For each of 8 silicon vacancies in crystals that contain silicon, the table gives the outward shift of the neighbours and maximum shift of a host atom as calculated with PET-OMAD-S in UPET.

| crystal | crystal structure | defect | mean outward shift of neighbours (Å) | max. shift of a host atom (Å) |
|---|---|---|---|---|
| Si9Ge | R3m | Si vacancy (site 8 of 9), cell of 39 atoms | -0.5 | 1.2 |
| TiCoSi | P-62m | Si vacancy (next to 6 Co and 3 Ti), cell of 26 atoms | -0.2 | 0.5 |
| Si5Ge7 | R3 | Si vacancy (site 3 of 5), cell of 23 atoms | -0.3 | 0.4 |
| LaIrSi3 | I4mm | Si vacancy (5-fold site), cell of 44 atoms | 0.2 | 0.2 |
| ZrSi2 | Cmcm | Si vacancy (next to 2 Si and 6 Zr), cell of 29 atoms | 0.0 | 0.2 |
| Pt2SiGe | Pmma | Si vacancy, cell of 31 atoms | 0.1 | 0.2 |
| W4Si7Ge | Amm2 | Si vacancy (site 4 of 5), cell of 23 atoms | 0.0 | 0.2 |
| TaWSi4 | Cmmm | Si vacancy (next to 5 Si, 3 Ta and 2 W), cell of 35 atoms | 0.0 | 0.1 |

Of the crystals in the table, the Si vacancy in LaIrSi3 has the largest outward shift of the neighbours, at 0.2 Å, and the Si vacancy in Si9Ge has the smallest outward shift of the neighbours, at -0.5 Å. Crystals with a larger outward shift of the neighbours mostly have a smaller maximum shift of a host atom. Against this trend, the Si vacancy in LaIrSi3 has a maximum shift of a host atom of 0.2 Å, which is larger than the 0.1 Å of the Si vacancy in TaWSi4, although its outward shift of the neighbours of 0.2 Å is larger than the 0.0 Å of the Si vacancy in TaWSi4.